Crystals of three elements: Fermi velocities

The table below lists Fermi velocities for 9 crystals of three elements, calculated with revTPSS in VASP. The crystal structures had been relaxed with PBEsol before these calculations. The mean atomic mass is not a calculated result. It follows directly from the formula.

| crystal | structure | mean Fermi velocity (×10⁵ m/s) | mean atomic mass (u) |
|---|---|---|---|
| MgSiP2 | R-3m | 8.521 | 29 |
| Ni2HN | P-4m2 | 1.771 | 33 |
| Cu2NCl | C2 | 3.687 | 44 |
| Ni2BrN | P-4m2 | 2.331 | 53 |
| ZnAlGe | P4mm | 10.186 | 55 |
| Nb2SiS | Imm2 | 3.269 | 61 |
| Nb2GeS | Imm2 | 3.415 | 73 |
| FeCoPd | P3m1 | 2.587 | 74 |
| TaAl2Ir | I-4m2 | 3.502 | 107 |

There is no clear link between Fermi velocity and mean atomic mass in this set.